The ionisation energy and minimum direct gap of 18 films with (11-20) faces were computed at the revPBE level with GPAW 26.7.0. The table below collects the results. Before these calculations, the structures had been relaxed with PBEsol.

```
crystal           crystal structure    film  ionisation energy (eV)  minimum direct gap (eV)
In2AsP(11-20)                  P3m1   8.4 Å                    5.07                    1.490
Ga2SbAs(11-20)                  R3m   4.2 Å                    4.77                    1.658
YCuO2(11-20)                   R-3m   7.0 Å                    3.79                    2.357
ZnHgSe2(11-20)                 P3m1   6.2 Å                    5.57                    1.644
BN(11-20)                  wurtzite  10.2 Å                    6.57                    4.354
Mg2ZnS3(11-20)                P-3m1   9.1 Å                    4.90                    1.163
CdSiP2(11-20)                   R3m   3.9 Å                    5.50                    1.416
MgZn2CdS4(11-20)               P3m1   3.9 Å                    6.25                    3.190
ZnCdTeSe(11-20)                P3m1   8.5 Å                    5.34                    1.746
MgZnHgS3(11-20)                P3m1   6.0 Å                    5.85                    2.090
Zn2TeS(11-20)                   R3m   8.1 Å                    5.39                    2.002
Pb2SeS(11-20)                  R-3m   4.3 Å                    4.49                    1.847
AlN(11-20)                 wurtzite   7.8 Å                    5.54                    2.834
Al2GaP3(11-20)                 P3m1   3.9 Å                    5.70                    2.348
In3SbP2(11-20)                 P3m1   6.5 Å                    4.82                    0.605
VInC2(11-20)                    R3m   6.8 Å                    3.86                    0.418
CsRbSnF6(11-20)                P3m1   9.3 Å                    7.82                    4.953
Zn2PI(11-20)                    R3m   4.0 Å                    5.69                    3.008
```

Of all entries, the minimum direct gap of CsRbSnF6(11-20) was largest (4.953 eV), and that of VInC2(11-20) was smallest (0.418 eV). As a tendency, the ionisation energy was higher for crystals with a larger minimum direct gap. One exception was YCuO2(11-20): its minimum direct gap was larger than that of CdSiP2(11-20) (2.357 eV against 1.416 eV), yet its ionisation energy was lower (3.79 eV against 5.50 eV). Of the entries, 3 contain indium. Their mean minimum direct gap was 0.838 eV, compared with 2.441 eV for the others. YCuO2(11-20) and Al2GaP3(11-20) had nearly the same minimum direct gap (2.357 eV and 2.348 eV), but their ionisation energy differed clearly (3.79 eV against 5.70 eV).